## Table of formation energy, volume per atom and maximum zone-centre phonon frequency without LO shift for crystals of 5 elements

Table 1 lists the formation energy, volume per atom and maximum zone-centre phonon frequency without LO shift of 11 crystals of 5 elements. I calculated all values with PET-OMAD-S in UPET.

\begin{tabular}{lrrrr}
\hline
crystal & structure & formation energy (eV/atom) & volume per atom (Å³) & max. phonon at Γ, no LO shift (cm⁻¹) \\
\hline
GaGe2Sb3Te4Se4 & Cm & -0.11 & 27.3 & 198.36 \\
Ag2HgSnTe3S & Cc & -0.11 & 30.4 & 287.85 \\
Zn2Hg2Sb2BrCl & P3m1 & -0.21 & 30.0 & 217.33 \\
Al2GaInBP5 & R3m & -0.24 & 19.5 & 700.83 \\
AgAuHgSiS4 & I-4 & -0.28 & 21.6 & 481.93 \\
Cu2HgSnSeS3 & Cm & -0.31 & 21.6 & 321.18 \\
K2Zr2Au2PN3 & Fmm2 & -0.55 & 23.8 & 752.42 \\
Na2HgSnSe3S & Cm & -0.60 & 26.7 & 306.65 \\
CsRbGeI5Br & Imm2 & -0.98 & 38.4 & 180.49 \\
Mg4HfSi2SnN8 & P1 & -1.09 & 12.1 & 856.31 \\
Ca3Zn2CdSe3S3 & P31m & -1.23 & 27.2 & 312.98 \\
\hline
\end{tabular}

Of the crystals in the table, CsRbGeI5Br has the largest volume per atom, 38.4 Å³, and Mg4HfSi2SnN8 has the smallest, 12.1 Å³. As a rule, though not without exception, a crystal with a higher maximum zone-centre phonon frequency without LO shift has a smaller volume per atom here. An exception is Ag2HgSnTe3S: its maximum zone-centre phonon frequency without LO shift of 287.85 cm⁻¹ is higher than that of GaGe2Sb3Te4Se4 (198.36 cm⁻¹), but its volume per atom is larger, 30.4 Å³ compared with 27.3 Å³.